For 15 crystals of two elements, the density and volume per atom were calculated with r2SCAN using the unnamed plane-wave code, and the results are collected below.

```
crystal	density (g/cm³)	volume per atom (Å³)
La7Ir3 (P6_3mc)	8.7	29.5
Co3Si (P6_3/mmc)	8.4	10.1
ThSb (rock salt)	9.1	32.4
ZrCl2 (fluorite)	4.3	21.1
RuO2 (rutile)	7.1	10.4
Li3Sb (I4/mmm)	3.4	17.5
Na2H3 (R-3c)	1.2	13.5
TaW7 (Cmmm)	18.9	16.1
Ag2S3 (Fdd2)	4.4	23.6
HoB2 (P6/mmm)	8.7	11.8
YAl4 (Imma)	3.5	18.9
RbO (Immm)	3.8	22.1
Ga13Ge2 (R-3m)	5.0	23.3
MgCd (CsCl type)	5.4	20.9
SiO2 (Pbcn)	4.3	7.7
```

Of all entries, TaW7 has the highest density, at 18.9 g/cm³, and Na2H3 the lowest density, at 1.2 g/cm³. Compared across the table, volume per atom and density follow no evident pattern. The density of a crystal is its mean atomic mass over its volume per atom. For mass in u and volume in Å³, the factor 1.6605 converts the ratio to g/cm³.